## Table of transverse speed of sound and Poisson's ratio for crystals that contain platinum

For 14 crystals that contain platinum, the transverse speed of sound and Poisson's ratio given here come from EAM calculations run in LAMMPS 22 Jul 2025.

```json
[
  {"crystal": "ZrAu7Pt (Imm2)", "transverse speed of sound (km/s)": 1.1, "Poisson's ratio": 0.4347},
  {"crystal": "AgAuPt2 (P2/m)", "transverse speed of sound (km/s)": 1.6, "Poisson's ratio": 0.3959},
  {"crystal": "Fe3PdPt3 (R3)", "transverse speed of sound (km/s)": 1.9, "Poisson's ratio": 0.3867},
  {"crystal": "Pd5Pt3 (I4/mmm)", "transverse speed of sound (km/s)": 2.0, "Poisson's ratio": 0.3864},
  {"crystal": "Ag2Pt3 (C2/m)", "transverse speed of sound (km/s)": 1.9, "Poisson's ratio": 0.3786},
  {"crystal": "Co2NiPt (Amm2)", "transverse speed of sound (km/s)": 2.1, "Poisson's ratio": 0.3718},
  {"crystal": "Cu3AgPt (R3m)", "transverse speed of sound (km/s)": 1.7, "Poisson's ratio": 0.3691},
  {"crystal": "Fe3Ni2Pt (C2/m)", "transverse speed of sound (km/s)": 2.0, "Poisson's ratio": 0.3690},
  {"crystal": "Ag3Pt (P6_3/mmc)", "transverse speed of sound (km/s)": 1.8, "Poisson's ratio": 0.3603},
  {"crystal": "Fe6CoNi2Pd2Pt (Cm)", "transverse speed of sound (km/s)": 2.1, "Poisson's ratio": 0.3579},
  {"crystal": "Fe2Ni4PdPt (Pmmm)", "transverse speed of sound (km/s)": 2.2, "Poisson's ratio": 0.3511},
  {"crystal": "Cu3Ag3Pt (Cmcm)", "transverse speed of sound (km/s)": 1.7, "Poisson's ratio": 0.3501},
  {"crystal": "Fe2Ni5Pt (Pmmm)", "transverse speed of sound (km/s)": 2.4, "Poisson's ratio": 0.3386},
  {"crystal": "Fe9CoPt2 (C2/m)", "transverse speed of sound (km/s)": 2.8, "Poisson's ratio": 0.3248}
]
```

In general, the Poisson's ratio is lower where the transverse speed of sound is higher. The tendency does not hold for Co2NiPt and Cu3Ag3Pt. With a higher transverse speed of sound (2.1 km/s against 1.7 km/s), Co2NiPt still has a higher Poisson's ratio (0.3718 against 0.3501).